# Computed minimum direct gaps for crystals of space group P3_121

The table covers 11 crystals of space group P3_121. Their minimum direct gaps were obtained from calculations with HSE06@PBE in GPAW 26.7.0. Geometries were taken from a prior relaxation with r2SCAN. The mean atomic mass follows directly from the composition and is not a calculated quantity.

```
crystal	mean atomic mass (u)	minimum direct gap (eV)
HgSe	139.78	1.66
SiSe2	62.01	2.69
InSbO4	50.10	3.40
InAsO4	42.29	4.37
BSbO4	32.76	4.44
ZrO2	41.07	6.20
AlAsO4	27.65	6.27
BAsO4	24.95	6.57
AlPO4	20.33	7.83
BNO4	14.80	7.94
BeF2	15.67	10.99
```

BeF2 has the largest minimum direct gap in the table (10.99 eV), and HgSe has the smallest minimum direct gap (1.66 eV). Where the mean atomic mass is higher, the minimum direct gap is usually smaller. ZrO2 and BSbO4 do not follow this: ZrO2 has the higher mean atomic mass (41.07 u against 32.76 u), but its minimum direct gap is larger (6.20 eV against 4.44 eV).